# Results for copper-doped crystals: change in volume per atom, substitution energy and density of states near the Fermi level

The table lists the change in volume per atom, substitution energy and density of states near the Fermi level of 12 copper-doped crystals, calculated with HSE06 in the unnamed code.

```
crystal      crystal structure                      defect  change in volume (%)  substitution energy (eV)  DOS within 0.4 eV of the Fermi level (states/eV per atom)
Ba3Zn2Au2P4              P-3m1  Cu-doped, cell of 44 atoms                  -0.4                     0.474                                                        0.1
Pt5Rh                   P4/mmm  Cu-doped, cell of 54 atoms                  -0.4                    -0.523                                                        1.0
Ta3Au                    Pm-3n  Cu-doped, cell of 32 atoms                  -0.7                     0.546                                                        0.8
Ir3W                  P6_3/mmc  Cu-doped, cell of 24 atoms                  -0.4                     1.248                                                        0.4
Ag                    P6_3/mmc  Cu-doped, cell of 36 atoms                  -0.8                     0.292                                                        0.2
ZrNi2Si2                I4/mmm  Cu-doped, cell of 25 atoms                   0.6                     0.773                                                        0.4
Al4Ni3Rh                P4/mmm  Cu-doped, cell of 32 atoms                   0.7                     0.973                                                        0.3
TiAg                    P4/nmm  Cu-doped, cell of 32 atoms                  -0.9                     0.135                                                        0.3
Ti                         hcp  Cu-doped, cell of 36 atoms                  -0.9                     0.393                                                        0.7
AlRu                 CsCl type  Cu-doped, cell of 32 atoms                  -0.3                     2.848                                                        0.6
SrNi2Ge               P6_3/mmc  Cu-doped, cell of 32 atoms                   0.7                     0.252                                                        0.4
Nb3Au2                  I4/mmm  Cu-doped, cell of 25 atoms                  -1.0                     0.456                                                        0.5
```

With 1.0 states/eV per atom, Cu-doped Pt5Rh shows the highest density of states near the Fermi level. Cu-doped Ba3Zn2Au2P4 shows the lowest, with 0.1 states/eV per atom. Knowing the density of states near the Fermi level of a crystal in this table says little about its change in volume per atom.

Only neutral defects are treated, with energies computed for exchange of atoms with the pure elements.